### Crystals of space group I4/mmm that contain nitrogen: Poisson's ratio and bulk modulus

This section reports calculated Poisson's ratio and bulk modulus for 14 crystals of space group I4/mmm that contain nitrogen. All values come from PBEsol calculations carried out in the unnamed plane-wave code.

```
crystal   Poisson's ratio  bulk modulus (GPa)
YSc2BN4            0.2624                 169
YSc2InN4           0.2351                 190
YSc2GaN4           0.2405                 195
YSc2AlN4           0.2167                 201
YAl4N5             0.2038                 211
Ga3InN4            0.2442                 211
Hf4CN2             0.2690                 228
Al3InN4            0.2131                 234
Zr3CN2             0.2242                 258
Zr2HfCN2           0.2170                 263
Hf2TiVN4           0.2385                 266
CrN                0.2755                 270
Ti4CN3             0.2126                 292
Nb2MoCN2           0.2918                 318
```

In terms of bulk modulus, Nb2MoCN2 (318 GPa) and YSc2BN4 (169 GPa) mark the two ends of the range. No clear relationship between the bulk modulus and the Poisson's ratio emerges from this table. Among the crystals that contain yttrium, 5 in all, the mean bulk modulus comes to 193 GPa, whereas the other entries give a mean of 260 GPa. Moving down the group within the series YSc2BN4 169 GPa, YSc2AlN4 201 GPa, YSc2GaN4 195 GPa, YSc2InN4 190 GPa, the bulk modulus goes up at some steps and down at others.